# Surface energy and band gap computed for films that contain oxygen

For 17 films that contain oxygen, surface energy and band gap were calculated with HSE06 using the unnamed plane-wave code. The results are given below.

```
crystal	crystal structure	film	surface energy (J/m²)	band gap (eV)
TeO2(100)	P2_12_12_1	4.3 Å	0.11	4.843
Pb3O4(100)	Pbam	13.6 Å	0.23	2.291
BiVO4(100)	I4_1/amd	11.0 Å	0.29	3.810
CaWO4(101)	I4_1/a	4.7 Å	0.40	6.607
Ba4P2O(110)	Cmce	16.2 Å	0.54	1.502
LaNbO4(101)	I4_1/a	4.9 Å	0.77	5.777
CuWO4(001)	P2/c	7.5 Å	0.80	2.962
MgNiO3(0001)	R-3	9.0 Å	0.81	3.306
AlAgO2(10-10)	P6_3/mmc	7.5 Å	0.83	2.432
Ba2ZrO4(100)	I4/mmm	8.3 Å	0.85	3.796
AlCuO2(10-10)	P6_3/mmc	4.9 Å	0.88	2.783
LaZnPO(100)	P4/nmm	6.0 Å	1.01	1.344
ScZrTaO6(100)	P4_2nm	4.8 Å	1.12	5.543
CdSnO3(11-20)	R3c	11.1 Å	1.20	2.228
ScTaO4(110)	P2/c	7.3 Å	1.43	5.073
TaGaO4(001)	P2/c	12.4 Å	1.47	4.646
GeO2(10-11)	P3_121	13.8 Å	1.51	2.156
```

Sorting the entries by surface energy does not produce any recognizable order in band gap.